**The net spin moment per atom and density of states near the Fermi level of some films with (11-20) faces**

This table covers 7 films with (11-20) faces. For each one it gives the net spin moment per atom and density of states near the Fermi level. We calculated these with r2SCAN, using the unnamed plane-wave code. Before these calculations, the structures had been relaxed with a different method, PBEsol.

```
crystal             crystal structure                    film  net moment per atom (μB)  DOS within 0.2 eV of the Fermi level (states/eV per atom)
CoW(11-20)                    WC type                   5.4 Å                      0.66                                                        1.0
Co3Ru4(11-20)                    R-3m                   5.2 Å                      0.89                                                        1.1
InCo3Ni3Pd2(11-20)                  –  8 Å, In at the surface                      0.95                                                        0.9
LiFeO2(11-20)                    R-3m                   5.6 Å                      1.14                                                        0.6
FeCo3Ni3Pd2(11-20)                  –  8 Å, Fe at the surface                      1.32                                                        0.9
Fe3Ge2(11-20)                   P-6m2                   5.9 Å                      1.43                                                        0.7
FeCo5(11-20)                    P-6m2                   6.1 Å                      2.00                                                        0.8
```

The density of states near the Fermi level is highest for Co3Ru4(11-20), at 1.1 states/eV per atom. It is lowest for LiFeO2(11-20), at 0.6 states/eV per atom. There is a trend in the table. Crystals with a higher density of states near the Fermi level tend to have a smaller net spin moment per atom. Compare FeCo5(11-20) with LiFeO2(11-20). The density of states near the Fermi level is higher for FeCo5(11-20) (0.8 states/eV per atom) than for LiFeO2(11-20) (0.6 states/eV per atom). But the net spin moment per atom of FeCo5(11-20) (2.00 μB) is larger than that of LiFeO2(11-20) (1.14 μB).